### Crystals of three elements: band gap and effective electron mass

The table below lists the band gap and effective electron mass of 14 crystals of three elements, all calculated with revTPSS in VASP 6.6.1. The crystal structures used here had already been relaxed with r2SCAN, which is a different method.

```json
[
  {"crystal": "GeSnO4 (Pnc2)", "band gap (eV)": 1.57, "electron mass (mₑ)": 0.183},
  {"crystal": "Zr3Sn3N8 (R3)", "band gap (eV)": 1.09, "electron mass (mₑ)": 0.266},
  {"crystal": "WTeO6 (P4mm)", "band gap (eV)": 1.05, "electron mass (mₑ)": 0.310},
  {"crystal": "SiGeO4 (I4_1md)", "band gap (eV)": 3.37, "electron mass (mₑ)": 0.335},
  {"crystal": "SiGeO4 (I-4)", "band gap (eV)": 5.18, "electron mass (mₑ)": 0.550},
  {"crystal": "ZrSiO4 (P321)", "band gap (eV)": 5.04, "electron mass (mₑ)": 0.767},
  {"crystal": "WSeO6 (P4mm)", "band gap (eV)": 0.63, "electron mass (mₑ)": 0.816},
  {"crystal": "VCdO3 (Cmmm)", "band gap (eV)": 0.37, "electron mass (mₑ)": 0.841},
  {"crystal": "ZrTiO4 (Pmmn)", "band gap (eV)": 2.39, "electron mass (mₑ)": 0.947},
  {"crystal": "TiRuO3 (Cc)", "band gap (eV)": 0.89, "electron mass (mₑ)": 1.358},
  {"crystal": "Zr3Ge3N8 (R3)", "band gap (eV)": 2.22, "electron mass (mₑ)": 1.935},
  {"crystal": "Rb3NbO8 (I-42m)", "band gap (eV)": 2.98, "electron mass (mₑ)": 2.255},
  {"crystal": "VAgO3 (R-3)", "band gap (eV)": 1.41, "electron mass (mₑ)": 2.293},
  {"crystal": "TiSiO4 (P321)", "band gap (eV)": 3.82, "electron mass (mₑ)": 2.339}
]
```

The effective electron mass ranges from 0.183 mₑ for GeSnO4 up to 2.339 mₑ for TiSiO4. For these crystals, the band gap and the effective electron mass do not appear to be related in any clear way.